Listed below are 8 crystals that contain gallium with their longitudinal speed of sound, maximum zone-centre phonon frequency without LO shift, estimated Vickers hardness and Poisson's ratio, all calculated in the unnamed plane-wave code with r2SCAN.

```
crystal            longitudinal speed of sound (km/s)  max. phonon at Γ, no LO shift (cm⁻¹)  estimated Vickers hardness (GPa)  Poisson's ratio
Ga4PN3 (P-43m)                                  7.052                                564.95                              13.4            0.257
GaAlP2 (P3m1)                                   7.042                                440.52                               8.0            0.251
Ga4SbAsP2 (Cm)                                  5.270                                353.41                               7.2            0.231
Ga4SbAsP2 (Pm)                                  5.264                                354.70                               7.1            0.233
Al2GaSbAs2 (P3m1)                               5.203                                371.36                               6.0            0.247
GaIn2SbAs2 (P3m1)                               4.118                                218.10                               4.4            0.275
Ga3InSb4 (Amm2)                                 4.007                                212.23                               4.5            0.251
GaInSb2 (P-4m2)                                 3.863                                199.72                               4.1            0.260
```

At 564.95 cm⁻¹, the maximum zone-centre phonon frequency without LO shift of Ga4PN3 is the highest in the table. That of GaInSb2, at 199.72 cm⁻¹, is the lowest. In most cases, a crystal with a higher longitudinal speed of sound also has a higher maximum zone-centre phonon frequency without LO shift. Compared with Al2GaSbAs2, Ga4SbAsP2 (Cm) has the higher longitudinal speed of sound (5.270 km/s against 5.203 km/s) and still the lower maximum zone-centre phonon frequency without LO shift (353.41 cm⁻¹ against 371.36 cm⁻¹). The 3 crystals that contain indium have a mean maximum zone-centre phonon frequency without LO shift of 210.02 cm⁻¹. The others average 416.99 cm⁻¹.